**Distance to the site's neighbours and change in volume per atom of point defects in crystals that contain lithium**

The distance to the site's neighbours and change in volume per atom of 13 point defects in crystals that contain lithium are shown below. They were computed with UPET at the PET-OMat-S level.

\begin{tabular}{lrrrr}
\hline
crystal & crystal structure & defect & mean distance to neighbours (Å) & change in volume (\%) \\
\hline
Li3Sb & Fm-3m & 4.17\% Pb & 2.943 & 4.6 \\
RbLiSe & P4/nmm & Zn-doped, cell of 24 atoms & 2.620 & 1.8 \\
Na3LiS4 & P3m1 & 4.17\% N & 1.653 & -0.8 \\
LiZrAlPd & F-43m & Y-doped, cell of 32 atoms & 2.825 & 1.4 \\
LiI & wurtzite & Br-doped, cell of 36 atoms & 2.595 & -1.4 \\
LiGa2AgTe4 & I-4 & Mn-doped, cell of 32 atoms & 2.744 & -0.1 \\
Li2Ta2PbO7 & I4/mmm & Cd-doped, cell of 24 atoms & 2.235 & 4.1 \\
Li2BrCl & Imma & Se-doped, cell of 32 atoms & 2.609 & 1.0 \\
LiFeAs & P4/nmm & 25\% Zn & 2.717 & -0.4 \\
LiNbO3 & R3c & Ru-doped, cell of 40 atoms & 1.986 & -1.0 \\
LiCrPBr & P3m1 & Se-doped, cell of 36 atoms & 2.654 & -1.2 \\
LiAsF6 & R-3 & Ru-doped, cell of 32 atoms & 1.886 & 2.5 \\
Li5Al4 & P-3m1 & Fe-doped, cell of 36 atoms & 2.826 & -1.6 \\
\hline
\end{tabular}

Of the crystals in the table, Li3Sb with 4.17% Pb has the largest change in volume per atom, at 4.6 %. Fe-doped Li5Al4 has the smallest, at −1.6 %. The distance to the site's neighbours does not follow the change in volume per atom in any clear way here.